### A table of crystals of space group P-43m with minimum direct gaps

Here are 15 crystals of space group P-43m. We calculated their minimum direct gaps with r2SCANh, using VASP. We didn't relax the structures in this step. They'd been relaxed with PBE before. One column doesn't come from the calculations: the mean atomic mass. You get that from the formula.

| crystal | minimum direct gap (eV) | mean atomic mass (u) |
|---|---|---|
| GaAl3N4 | 4.64 | 26 |
| Sc3GaN4 | 3.12 | 33 |
| Si7Ge | 1.04 | 34 |
| Si7Sn | 0.81 | 39 |
| Ga4PN3 | 0.62 | 44 |
| Y3GaN4 | 1.46 | 49 |
| Al4SbAs3 | 1.57 | 57 |
| GaIn3N4 | 0.78 | 59 |
| AlIn3P4 | 2.07 | 62 |
| Y4Sb2S3 | 0.59 | 77 |
| Ga4SbAs3 | 0.61 | 78 |
| AlIn3As4 | 0.97 | 84 |
| Y4Sb2Se3 | 0.59 | 93 |
| AlIn3Sb4 | 0.75 | 107 |
| Y4Sb2Te3 | 0.46 | 109 |

The minimum direct gap runs from 0.46 eV for Y4Sb2Te3 up to 4.64 eV for GaAl3N4. Now compare the minimum direct gap with the mean atomic mass. A larger minimum direct gap mostly comes with a lower mean atomic mass. Here's an exception. The minimum direct gap of AlIn3P4, 2.07 eV, is larger than the 0.81 eV of Si7Sn. Even so, the mean atomic mass of AlIn3P4 is higher: 62 u, where Si7Sn has 39 u.